### Computed outward shift of the neighbours and maximum shift of a host atom for point defects in crystals that contain tellurium

The table lists 10 point defects in crystals that contain tellurium with their outward shift of the neighbours and maximum shift of a host atom. All values were calculated with Stillinger-Weber in LAMMPS.

| crystal | crystal structure | defect | mean outward shift of neighbours (Å) | max. shift of a host atom (Å) |
|---|---|---|---|---|
| ZnCdTeSe | P3m1 | Cd-on-Te antisite, cell of 36 atoms | 0.034 | 0.04 |
| Cd6TeSe2S3 | Cm | S-on-Se antisite (site 2 of 2), cell of 36 atoms | −0.059 | 0.06 |
| Cd4TeSeS2 | R3m | Se-on-S antisite (site 2 of 2), cell of 32 atoms | 0.054 | 0.07 |
| CdHg5Te6 | P31m | Cd-on-Te antisite (site 2 of 3), cell of 36 atoms | −0.071 | 0.07 |
| ZnCdHg2Te4 | I-4 | Cd-on-Zn antisite, cell of 32 atoms | 0.116 | 0.12 |
| ZnCd3Te4 | P-43m | Cd-on-Zn antisite, cell of 32 atoms | 0.117 | 0.12 |
| Cd3Hg3Te3Se2S | Cm | Te-on-Se antisite, cell of 36 atoms | 0.120 | 0.12 |
| Zn3CdHg3Te7 | R3m | Hg-on-Zn antisite (site 2 of 3), cell of 42 atoms | 0.115 | 0.13 |
| Cd6Te2Se3S | P3m1 | Se-on-Cd antisite (site 1 of 6), cell of 36 atoms | 0.070 | 0.15 |
| ZnHgTeS | R3m | Hg-on-S antisite, cell of 28 atoms | 0.223 | 0.34 |

The outward shift of the neighbours and the maximum shift of a host atom tend to rise together. A larger outward shift of the neighbours usually comes with a larger maximum shift of a host atom. An exception to the trend: the Cd-on-Zn antisite in ZnCd3Te4 has a larger outward shift of the neighbours than the Se-on-Cd antisite in Cd6Te2Se3S (0.117 Å against 0.070 Å), but a smaller maximum shift of a host atom (0.12 Å against 0.15 Å). The maximum shift of a host atom is largest for the Hg-on-S antisite in ZnHgTeS (0.34 Å) and smallest for the Cd-on-Te antisite in ZnCdTeSe (0.04 Å).